Band gap, mean nearest-neighbour distance and surface energy of films that contain phosphorus

Each of the 13 films that contain phosphorus in the table has its band gap, mean nearest-neighbour distance and surface energy listed, as calculated with r2SCAN in the unnamed code.

| crystal | crystal structure | film | band gap (eV) | mean nearest-neighbour distance (Å) | surface energy (J/m²) |
|---|---|---|---|---|---|
| CoP2(001) | P2_1/c | 10.2 Å | 0.00 | 2.159 | 1.38 |
| Ga3As2P(100) | Imm2 | 5.9 Å | 0.57 | 2.378 | 0.82 |
| CdGeAsP(11-20) | R3m | 6.1 Å | 0.00 | 2.410 | 0.39 |
| ZnSnAsP(010) | Cc | 12.2 Å | 0.77 | 2.421 | 0.73 |
| Cd2PCl(11-20) | R3m | 6.5 Å | 1.70 | 2.465 | 0.29 |
| InP(10-10) | wurtzite | 7.1 Å | 1.54 | 2.498 | 0.61 |
| TaNbP2(010) | Pc | 18.7 Å | 0.00 | 2.501 | 2.32 |
| Nb4As3P(010) | Cm | 6.8 Å | 0.00 | 2.550 | 2.15 |
| In3AsP2(010) | Imm2 | 18.9 Å | 1.01 | 2.559 | 0.72 |
| Hf4BiAsP2(11-20) | P-6m2 | 9.3 Å | 0.00 | 2.561 | 1.64 |
| Ba2Sr2P2O(100) | I4/mmm | 7.2 Å | 0.00 | 2.763 | 0.91 |
| K4ZnP2(11-20) | R-3m | 14.2 Å | 0.81 | 2.779 | 0.35 |
| BaNaP(10-10) | P-62m | 6.8 Å | 0.79 | 3.003 | 0.66 |

In most pairs, the crystal with the higher surface energy has the smaller band gap. ZnSnAsP(010) and CdGeAsP(11-20) go against this. The surface energy is 0.73 J/m² for ZnSnAsP(010) and 0.39 J/m² for CdGeAsP(11-20), while the band gap is 0.77 eV for ZnSnAsP(010) and 0.00 eV for CdGeAsP(11-20), so ZnSnAsP(010) has the larger band gap despite its higher surface energy.